Here we compare 7 crystals of the NiAs type in terms of their lattice parameter a and Fermi velocity. The values were computed with LAK, using VASP. It should be kept in mind that the mean atomic mass follows from the formula alone and is not a computed result.

| crystal | a (Å) | mean Fermi velocity (×10⁵ m/s) | mean atomic mass (u) |
|---|---|---|---|
| GaAs | 3.8230 | 7.2 | 72.3 |
| NiSb | 3.9979 | 6.5 | 90.2 |
| PtB | 3.7519 | 6.4 | 102.9 |
| MoP | 3.2543 | 6.0 | 63.5 |
| MoAs | 3.3693 | 5.6 | 85.4 |
| HfN | 3.1586 | 5.2 | 96.2 |
| MoC | 2.9420 | 3.6 | 54.0 |

The lattice parameter a spans a range from 2.9420 Å for MoC to 3.9979 Å for NiSb. As a rule, crystals with a higher Fermi velocity also tend to have a larger lattice parameter a, though the tendency is not strict. A counterexample is provided by GaAs and NiSb. With a Fermi velocity of 7.2 ×10⁵ m/s, GaAs lies above NiSb at 6.5 ×10⁵ m/s, but its lattice parameter a, at 3.8230 Å, is smaller than the 3.9979 Å found for NiSb. A useful split is between the 3 crystals that contain molybdenum and the others. The mean lattice parameter a is 3.1885 Å for the former and 3.6829 Å for the latter.